**Formation energies across crystals of space group Immm**

Below you'll find formation energies for 10 crystals of space group Immm. These are calculated values (PBE, run in VASP 6.6.1). The mean atomic mass column comes straight from the formula, not from the calculations.

| crystal | formation energy (eV/atom) | mean atomic mass (u) |
|---|---|---|
| Ba3Ni4P4 | -0.65 | 70.06 |
| Sm6InCo2 | -0.21 | 126.09 |
| HoFe4Bi12 | 0.11 | 170.36 |
| Ga4Mo | 0.09 | 74.97 |
| Cu4AgCl5 | -0.27 | 53.93 |
| YZrB4 | -0.78 | 37.23 |
| Nd3Mn2Ga5Sn4 | -0.36 | 97.58 |
| HfTi2N3 | -1.73 | 52.71 |
| Zr2Nb3CN4 | -1.18 | 52.92 |
| ErGa6Fe6 | -0.32 | 70.82 |

Crystals with a higher mean atomic mass mostly have a higher formation energy as well, though not in every case. A case that breaks the pattern is Nd3Mn2Ga5Sn4. Its mean atomic mass is higher than that of Cu4AgCl5 (97.58 u vs. 53.93 u), and still its formation energy is lower, -0.36 eV/atom against -0.27 eV/atom for Cu4AgCl5. Of all the crystals listed, HoFe4Bi12 has the highest formation energy and HfTi2N3 the lowest formation energy: 0.11 eV/atom and -1.73 eV/atom, respectively.